Calculations with PBE in VASP 6.6.1 gave the minimum direct gap, density and volume per atom listed here for 11 crystals of space group C2/m. The mean atomic mass followed directly from the chemical formula.

\begin{tabular}{lrrrr}
\hline
crystal & minimum direct gap (eV) & mean atomic mass (u) & density (g/cm³) & volume per atom (Å³) \\
\hline
SnPbO3 & 1.60 & 74.78 & 8.2 & 15.076 \\
Hf3TiO8 & 2.46 & 59.28 & 8.1 & 12.179 \\
YIn3N4 & 0.70 & 61.17 & 7.5 & 13.486 \\
Sr2LaTaN4 & 0.66 & 68.89 & 7.2 & 15.949 \\
TaNbAl2O8 & 1.60 & 37.98 & 6.0 & 10.598 \\
Ag2CO3 & 0.52 & 45.96 & 5.4 & 14.020 \\
Mg2Zn3O5 & 2.61 & 32.47 & 5.4 & 9.962 \\
Sc4AlInN6 & 1.13 & 33.81 & 5.0 & 11.301 \\
Ca2TiTeO6 & 1.19 & 35.16 & 4.5 & 12.911 \\
SiGe2 & 0.76 & 57.78 & 4.3 & 22.522 \\
K2LaLuS4 & 2.56 & 65.04 & 4.0 & 27.229 \\
\hline
\end{tabular}

For volume per atom, the extremes were K2LaLuS4 at 27.229 Å³ and Mg2Zn3O5 at 9.962 Å³. As a tendency, crystals with a higher mean atomic mass also showed a larger volume per atom. A counterexample was SnPbO3 compared with SiGe2. Its mean atomic mass of 74.78 u exceeded the 57.78 u of SiGe2, but its volume per atom of 15.076 Å³ was smaller than the 22.522 Å³ of SiGe2. Hf3TiO8 and Ag2CO3 likewise departed from the tendency. With 59.28 u, Hf3TiO8 had a higher mean atomic mass than Ag2CO3, which had 45.96 u, but the volume per atom of Hf3TiO8 (12.179 Å³) was smaller than that of Ag2CO3 (14.020 Å³). The mean volume per atom was 12.458 Å³ for the 6 crystals that contain oxygen, against 18.097 Å³ for the rest.